## Calculated outward shift of the neighbours and defect formation energy for point defects in crystals that contain titanium

Below are 16 point defects in crystals that contain titanium. For each, the outward shift of the neighbours and defect formation energy are given. The values come from MACE-MPA-0 calculations in MACE.

| crystal | crystal structure | defect | mean outward shift of neighbours (Å) | defect formation energy (eV) |
|---|---|---|---|---|
| TiRuO4 | P-42_1m | Ti-on-Ru antisite, cell of 24 atoms | -0.02 | -6.199 |
| Zr2Ti3 | Cm | Zr-on-Ti antisite (site 4 of 6), cell of 30 atoms | 0.05 | -0.061 |
| HfTiSi4 | P2_1/m | Hf-on-Ti antisite, cell of 24 atoms | 0.04 | -0.024 |
| Ti3Au | Pm-3n | Ti-on-Au antisite, cell of 32 atoms | -0.02 | 0.432 |
| TiSiC2 | P6_3mc | C vacancy (next to 3 Si and 1 Ti), cell of 31 atoms | -0.07 | 1.178 |
| Hf3TiN4 | Pm-3m | Ti vacancy, cell of 31 atoms | 0.08 | 1.691 |
| Ti2NbN3 | C2/m | Nb vacancy, cell of 23 atoms | 0.01 | 1.738 |
| TiTaAl6 | P4/mmm | Ta vacancy, cell of 31 atoms | -0.03 | 1.818 |
| Ti2VCN2 | P3m1 | N vacancy (next to 3 Ti and 3 V), cell of 23 atoms | 0.05 | 2.055 |
| Ti3Al8Mo | Imm2 | Al vacancy (site 4 of 8), cell of 23 atoms | -0.04 | 2.088 |
| Sr2ZrTiO6 | I4/m | Ti-on-Sr antisite, cell of 30 atoms | -0.03 | 2.210 |
| ZrTiN2 | R-3m | Zr vacancy, cell of 27 atoms | 0.03 | 2.577 |
| MgTi4O8 | R-3m | O vacancy (3-fold site), cell of 25 atoms | 0.23 | 5.213 |
| ZrHf2TiO8 | P-42m | O vacancy (4-fold site), cell of 23 atoms | -0.02 | 5.257 |
| Mg2TiGeO6 | R3 | Mg-on-Ti antisite, cell of 40 atoms | 0.09 | 5.410 |
| TiVC2 | P4/mmm | Ti vacancy, cell of 31 atoms | 0.02 | 6.907 |

The largest outward shift of the neighbours belongs to the O vacancy in MgTi4O8, at 0.23 Å. The smallest outward shift of the neighbours belongs to the C vacancy in TiSiC2, at -0.07 Å. The outward shift of the neighbours does not predict the defect formation energy here. No clear tendency is visible. We treat neutral defects only. The reference for exchanged atoms is the pure elements.